The table below lists 17 crystals that contain titanium. For each crystal it gives the density of states near the Fermi level, volume per atom and formation energy. All values were calculated with PBE in Quantum ESPRESSO 7.5. Calculations like these cannot tell us whether every one of these crystals can be made. Some of them exist only on paper.

| crystal | DOS within 0.2 eV of the Fermi level (states/eV per atom) | volume per atom (Å³) | formation energy (eV/atom) |
|---|---|---|---|
| TiW2 (Fmmm) | 1.00 | 16.15 | -0.02 |
| Ti4Mo2CN (P-3m1) | 0.91 | 13.37 | -0.61 |
| TiSiN (I-4m2) | 0.73 | 11.41 | -0.54 |
| Ti2V2Si3Ge (Pm) | 0.72 | 14.42 | -0.51 |
| TiAlN (I-4m2) | 0.69 | 12.03 | -0.75 |
| TiAl3 (Cu3Au type) | 0.59 | 15.74 | -0.38 |
| Ti2TaN3 (P-6m2) | 0.58 | 10.25 | -1.33 |
| Zr2TiVSi4 (Pmm2) | 0.57 | 15.95 | -0.44 |
| Ti4Si3Ge (P2/m) | 0.54 | 15.09 | -0.51 |
| TiPtSiGe (Pmn2_1) | 0.42 | 16.15 | -0.54 |
| Ti3VWC5 (R3m) | 0.40 | 9.98 | -0.63 |
| ZrTi2Nb2N5 (R3m) | 0.40 | 10.57 | -1.43 |
| Zr4TiN5 (C2/m) | 0.38 | 11.66 | -1.73 |
| Ti4CN3 (C2/m) | 0.38 | 9.72 | -1.56 |
| TiNbCN (R3m) | 0.35 | 10.50 | -1.11 |
| TiVSi3Ge (C2) | 0.35 | 13.93 | -0.43 |
| ZrTiSi2 (Pmc2_1) | 0.31 | 16.44 | -0.82 |

Let us start with the formation energy. TiW2 has the highest formation energy in the table, at -0.02 eV/atom. Zr4TiN5 has the lowest, at -1.73 eV/atom. The formation energy and the volume per atom tend to move together. Where the formation energy is higher, the volume per atom is usually larger too. A few crystals may not follow this. Not every crystal follows this trend. Compare TiVSi3Ge with ZrTiSi2. TiVSi3Ge has the higher formation energy of the two, -0.43 eV/atom against -0.82 eV/atom. Yet its volume per atom is smaller, 13.93 Å³ against 16.44 Å³. The same kind of exception appears with Ti3VWC5 and Zr4TiN5. With -0.63 eV/atom, Ti3VWC5 has the higher formation energy of the two, since Zr4TiN5 has -1.73 eV/atom. Its volume per atom, however, is smaller. It is 9.98 Å³ for Ti3VWC5 and 11.66 Å³ for Zr4TiN5. Let us compare averages. The 8 crystals that contain nitrogen have a mean formation energy of -1.13 eV/atom. The rest have a mean formation energy of -0.48 eV/atom.